### Table of density of states near the Fermi level and defect formation energy for point defects in crystals that contain silicon

Calculations with PBEsol in Quantum ESPRESSO 7.5 supply the density of states near the Fermi level and defect formation energy of the 9 point defects in crystals that contain silicon shown below.

| crystal | crystal structure | defect | DOS within 0.4 eV of the Fermi level (states/eV per atom) | defect formation energy (eV) |
|---|---|---|---|---|
| PtRuRe2Si2 | Pmn2_1 | H interstitial, cell of 25 atoms | 0.5 | 0.609 |
| TiTaNb2Si4 | Pmm2 | Ti vacancy, cell of 31 atoms | 0.5 | 2.357 |
| Ti2NiPdSi4 | Pm | Pd-on-Si antisite (next to 2 Ni, 1 Pd, 3 Si and 4 Ti), cell of 32 atoms | 0.5 | 0.322 |
| TaWSiC | C2/m | Ta vacancy (16-fold site), +1.2% biaxial strain in the (001) plane, cell of 23 atoms | 0.4 | 1.868 |
| Pd4SiGe | P-6 | Ge vacancy (9-fold site), cell of 35 atoms | 0.3 | 2.451 |
| PdPt3Si4 | Pm | Si vacancy (site 2 of 4), cell of 31 atoms | 0.2 | 1.004 |
| Si3GeSn2 | P3m1 | Si vacancy (next to 3 Ge and 1 Si), cell of 23 atoms | 0.2 | 1.613 |
| Pt2MoSi3 | Pmc2_1 | Pt vacancy (5-fold site), cell of 23 atoms | 0.2 | 2.611 |
| SiGe2Sn | R3m | Si-on-Ge antisite (next to 3 Si and 1 Sn), cell of 28 atoms | 0.1 | 0.153 |

No clear relation between the density of states near the Fermi level and the defect formation energy can be discerned in this table. The highest defect formation energy in the table belongs to the Pt vacancy in Pt2MoSi3 (2.611 eV). The lowest is that of the Si-on-Ge antisite in SiGe2Sn (0.153 eV).

Only neutral defects are treated, and the pure elements serve as the reservoirs with which atoms are exchanged.